# Table of maximum atomic spin moment, density of states near the Fermi level and degree of spin polarisation near the Fermi level for crystals that contain iron

For 11 crystals that contain iron, the table reports the maximum atomic spin moment, density of states near the Fermi level and degree of spin polarisation near the Fermi level as calculated with SCAN in VASP. The crystal structures come from an earlier relaxation with a different method, PBEsol. The calculations leave open whether all of these crystals can be made, and some of them exist only on paper.

```
crystal             structure  max. spin moment of an atom (μB)  DOS within 0.2 eV of the Fermi level (states/eV per atom)  degree of spin polarisation (%)
FeNiB2                  I-4m2                               1.5                                                      0.402                               13
MnFe2PtB4                  Pm                               2.2                                                      0.479                               16
Fe3WSb4                  P2/m                               2.4                                                      0.552                               24
Fe6CoNi                  Amm2                               2.8                                                      0.362                               21
FeNiPt                   P3m1                               3.0                                                      0.768                               60
Fe5Co2NiPd2              Amm2                               3.1                                                      0.649                               61
FeNi6Pt                  Pmm2                               3.2                                                      0.961                               69
Fe5Co2Pd2Pt              Amm2                               3.2                                                      0.665                               62
FePd                CsCl type                               3.3                                                      1.004                               73
LaFeO3       cubic perovskite                               3.3                                                      0.334                               43
MnFeCo3Pt3               P4mm                               3.6                                                      0.744                               48
```

In most pairs of crystals, the one with the higher degree of spin polarisation near the Fermi level also has the higher density of states near the Fermi level. LaFeO3 runs against this trend. Its degree of spin polarisation near the Fermi level is higher than that of MnFe2PtB4 (43 % against 16 %), yet its density of states near the Fermi level is lower (0.334 states/eV per atom against 0.479 states/eV per atom). A further exception involves Fe5Co2NiPd2 and MnFeCo3Pt3: Fe5Co2NiPd2 has the higher degree of spin polarisation near the Fermi level (61 % against 48 %), yet its density of states near the Fermi level of 0.649 states/eV per atom is lower than the 0.744 states/eV per atom of MnFeCo3Pt3. The mean density of states near the Fermi level is 0.773 states/eV per atom for the 3 crystals that contain palladium and 0.575 states/eV per atom for all other entries.